The table lists 14 crystals that contain boron. For each, it gives the band gap and effective electron mass. The values were calculated with SCAN in VASP. We did not relax the structures here. That had been done earlier with PBEsol.

```
crystal	structure	band gap (eV)	electron mass (mₑ)
GaIn2BN4	P3m1	0.66	0.13
InBN2	P3m1	1.02	0.19
ScIn3B2N6	Cm	0.71	0.21
Y2GaBN4	P3m1	1.04	0.21
Zn6AlGa2BN8	P1	1.01	0.25
Zn3GaBN4	Cc	0.89	0.26
Sc2GaBN4	P3m1	2.80	0.31
AlBAsN	R3m	0.55	0.35
AlBP2	Pmc2_1	0.61	0.36
B2PN	R3m	0.41	0.40
YBO3	cubic perovskite	3.38	0.47
AlBPN	Pmc2_1	0.98	0.53
Al2BAsN4	Cm	0.93	1.13
TaNbB2O8	I-4m2	3.43	4.45
```

No clear pattern connected band gap with effective electron mass among these crystals.